A look at volume per atom, minimum optical phonon frequency, density and maximum zone-centre phonon frequency without LO shift in crystals of space group P-3m1 that contain iodine

None of the numbers below were measured. The volume per atom, minimum optical phonon frequency, density and maximum zone-centre phonon frequency without LO shift of these 6 crystals of space group P-3m1 that contain iodine were calculated with PET-OMat-S in UPET.

```
crystal,volume per atom (Å³),min. optical phonon at Γ (cm⁻¹),density (g/cm³),"max. phonon at Γ, no LO shift (cm⁻¹)"
Cs2MnNiI6,41.0,20.90,4.6,155
Li2CuI3,25.8,-28.72,4.9,295
MnTl2CoI6,37.9,-31.70,5.6,150
Y3Si2I,27.7,55.68,4.5,281
Cs2MnCuI6,40.1,-35.43,4.7,143
Cs2MnCoI6,41.3,18.97,4.6,147
```

Crystals with a higher density tend to have a lower minimum optical phonon frequency, though not in every case. The trend does not hold for Li2CuI3 and Cs2MnCuI6. With 4.9 g/cm³ against 4.7 g/cm³, Li2CuI3 is the one whose density is higher, but its minimum optical phonon frequency is higher (-28.72 cm⁻¹ against -35.43 cm⁻¹).

If you spot a negative phonon frequency in the table, read it as an imaginary frequency. Its presence means the structure is not stable as it stands.